Crystals of space group Cm: calculated minimum direct gaps

Using VASP with PW91, we obtained the minimum direct gaps of 8 crystals of space group Cm, listed below. All structures had been relaxed with PBE before these calculations. Mean atomic masses are taken from the chemical formulas rather than from the calculations.

<table>
<tr><th>crystal</th><th>minimum direct gap (eV)</th><th>mean atomic mass (u)</th></tr>
<tr><td>GePb4Te2Se3</td><td>0.473</td><td>139.35</td></tr>
<tr><td>Ga3AlAs4</td><td>0.417</td><td>66.98</td></tr>
<tr><td>Al3InO6</td><td>3.336</td><td>29.18</td></tr>
<tr><td>Y2TaAsO8</td><td>3.172</td><td>46.81</td></tr>
<tr><td>AlGa3B2P6</td><td>1.459</td><td>36.97</td></tr>
<tr><td>SnPb4Te2Se3</td><td>0.399</td><td>143.96</td></tr>
<tr><td>CdPb4Te2Se3</td><td>0.675</td><td>143.33</td></tr>
<tr><td>Mg2ZnSi3N6</td><td>1.184</td><td>23.52</td></tr>
</table>

As a general tendency, the mean atomic mass is lower in crystals whose minimum direct gap is larger. The trend does not hold for Y2TaAsO8 and Mg2ZnSi3N6. Although Y2TaAsO8 has the larger minimum direct gap (3.172 eV versus 1.184 eV), its mean atomic mass of 46.81 u is higher than the 23.52 u of Mg2ZnSi3N6. Al3InO6 shows the largest minimum direct gap in the table, at 3.336 eV, while SnPb4Te2Se3 shows the smallest, at 0.399 eV. On average, the minimum direct gap is 0.516 eV for the 3 crystals that contain selenium and 1.914 eV for the others.